# Table of change in volume per atom, maximum gap near the Fermi level and distance to the site's neighbours for point defects in crystals that contain sulfur

The table lists change in volume per atom, maximum gap near the Fermi level and distance to the site's neighbours for 9 point defects in crystals that contain sulfur. I calculated every value with r2SCAN, running the unnamed code.

```
crystal	crystal structure	defect	change in volume (%)	max. gap near the Fermi level (eV)	mean distance to neighbours (Å)
CuBS2	I-42d	6.25% Zn	0.3	1.9	2.31
AlAgS2	P3m1	12.5% Te	6.2	1.5	2.64
Sc2S3	Fddd	Y-doped, cell of 40 atoms	1.3	1.4	2.69
K2MnS2	Ibam	12.5% As	1.6	1.1	2.48
Ge2Se3S	C2	8.33% As	-0.9	1.0	2.44
CdS	rock salt	12.5% Lu	1.6	0.9	2.72
SnS	Pnma	Zr-doped, cell of 32 atoms	-1.6	0.7	2.51
Cu2ZnSnS4	I-4	12.5% Si	-1.2	0.6	2.17
CuInS2	I-42d	25% Ga	-3.1	0.5	2.32
```

On the whole, the change in volume per atom rises with the maximum gap near the Fermi level in this table. Compare CuBS2 with 6.25% Zn with K2MnS2 with 12.5% As. The maximum gap near the Fermi level of CuBS2 with 6.25% Zn is larger (1.9 eV against 1.1 eV), and still its change in volume per atom of 0.3 % is smaller than that of K2MnS2 with 12.5% As, which is 1.6 %. Looking at maximum gap near the Fermi level, CuBS2 with 6.25% Zn comes out highest at 1.9 eV and CuInS2 with 25% Ga lowest at 0.5 eV.